None of the values in this table are measured. The minimum direct gap, electron affinity and ionisation energy of these 14 films that contain antimony come from HSE06@PBE calculations carried out in GPAW 26.7.0. The crystal structures were relaxed beforehand with a different method, PBEsol.

| crystal | crystal structure | film | minimum direct gap (eV) | electron affinity (eV) | ionisation energy (eV) |
|---|---|---|---|---|---|
| KSbF6(001) | Fm-3m | 13.6 Å | 7.743 | 3.73 | 11.46 |
| CaSb2O6(11-20) | P-31m | 10.5 Å | 3.571 | 4.99 | 8.56 |
| ZnSb2O6(001) | P4_2/mnm | 18.7 Å | 2.447 | 6.10 | 8.55 |
| Al3SbAs2(11-20) | P3m1 | 4.1 Å | 2.541 | 3.42 | 5.82 |
| Al2SbAs(11-20) | P3m1 | 6.3 Å | 1.467 | 4.30 | 5.42 |
| Ir2SbAsS2(001) | P2_1 | 5.9 Å | 0.987 | 4.38 | 5.36 |
| AlGa2SbP2(11-20) | – | 8 Å, Sb at the surface | 1.856 | 3.88 | 5.35 |
| Al3In3SbAs3P2(10-10) | P31m | 18.6 Å | 1.655 | 3.62 | 5.27 |
| InAlSb2(11-20) | R3m | 4.5 Å | 1.937 | 3.45 | 5.26 |
| NaLiSb2Se4(010) | Cm | 8.6 Å | 0.750 | 4.35 | 5.09 |
| Al7Sb2As5(110) | – | 14 Å, Sb at the surface | 1.565 | 4.21 | 5.08 |
| Al4Ga2Bi3Sb3(11-20) | – | 9 Å, Bi at the surface | 1.528 | 3.59 | 4.59 |
| Li3Sb(110) | Fm-3m | 9.2 Å | 1.399 | 2.63 | 4.03 |
| NaSb(001) | P2_1/c | 11.0 Å | 1.412 | 2.46 | 3.80 |

You will see that ionisation energy and minimum direct gap tend to rise together: where the ionisation energy is higher, the minimum direct gap is mostly larger as well. Ir2SbAsS2(001) and Al7Sb2As5(110) run against this: Ir2SbAsS2(001) has the higher ionisation energy (5.36 eV against 5.08 eV), yet its minimum direct gap is smaller (0.987 eV against 1.565 eV).

Another pair that goes against the trend is Al2SbAs(11-20) and InAlSb2(11-20). The ionisation energy of Al2SbAs(11-20) is higher, 5.42 eV versus 5.26 eV, but its minimum direct gap of 1.467 eV is smaller than the 1.937 eV of InAlSb2(11-20). The largest minimum direct gap in the table belongs to KSbF6(001), at 7.743 eV, and the smallest to NaLiSb2Se4(010), at 0.750 eV.